## Crystals that contain aluminium and their calculated minimum direct gaps

This table holds calculated values of the minimum direct gaps for 11 crystals that contain aluminium, obtained with PBE0 in PySCF 2.15.1. For the structures, we rely on a prior relaxation with PBEsol. The column for mean atomic mass comes from the formula alone and not from the calculations.

\begin{tabular}{lrr}
\hline
crystal & mean atomic mass (u) & minimum direct gap (eV) \\
\hline
AlIn2Sb3 (P3m1) & 103.65 & 1.41 \\
AlIn2As3 (P3m1) & 80.23 & 1.54 \\
Al3InSb2As2 (Amm2) & 73.64 & 1.67 \\
Al3GaSb2As2 (Amm2) & 68.00 & 1.84 \\
AlGa2SbP2 (P3m1) & 58.36 & 1.08 \\
AlIn2P3 (P3m1) & 58.26 & 2.70 \\
Al4SbAs2P (I-4) & 51.31 & 2.43 \\
Al4As3P (R3m) & 45.46 & 3.56 \\
Al2InP3 (Imm2) & 43.62 & 3.09 \\
ScAlN2 (P3m1) & 24.99 & 5.35 \\
ScAlBN3 (P3m1) & 20.79 & 3.20 \\
\hline
\end{tabular}

In most cases, a crystal with a larger minimum direct gap has a lower mean atomic mass. Compared with AlGa2SbP2, AlIn2As3 has a larger minimum direct gap, 1.54 eV against 1.08 eV, but a mean atomic mass that is higher, 80.23 u against 58.36 u.